Below are the calculated density, mean nearest-neighbour distance and minimum direct gap of 16 crystals that contain phosphorus. All values were obtained with PBE+D3(BJ) in VASP.

```
crystal           density (g/cm³)  mean nearest-neighbour distance (Å)  minimum direct gap (eV)
AlB7P8 (Fmm2)                 2.3                                 1.88                     0.72
AlB7P2N6 (Cm)                 2.4                                 1.53                     0.89
AsPN2Cl4 (Cm)                 2.4                                 1.86                     3.02
Al2B4P3N3 (Amm2)              2.4                                 1.66                     1.33
SiP (Cmc2_1)                  2.5                                 2.26                     1.15
ZrP2H2O6 (P-3m1)              3.0                                 1.53                     4.28
BP (zinc blende)              3.0                                 1.95                     3.43
Al2AsP (R3m)                  3.1                                 2.38                     2.23
SiPI (Ima2)                   3.6                                 2.34                     0.83
LiLaPCl (R3m)                 3.7                                 2.76                     2.20
CuPS2 (Pnma)                  3.8                                 2.17                     0.30
GaBP2 (R3m)                   3.8                                 2.07                     1.23
P2Se5 (Fdd2)                  4.0                                 2.18                     0.50
P2Se3 (Pnma)                  4.6                                 2.33                     0.78
Ga4As3P (P-43m)               5.0                                 2.41                     0.74
AgBiP2Se6 (R-3)               5.7                                 2.34                     1.26
```

The density is mostly higher where the mean nearest-neighbour distance is larger, though not in every case. The tendency does not hold for Al2AsP and P2Se5. Although Al2AsP has the larger mean nearest-neighbour distance, 2.38 Å compared with 2.18 Å, its density of 3.1 g/cm³ is lower than the 4.0 g/cm³ of P2Se5.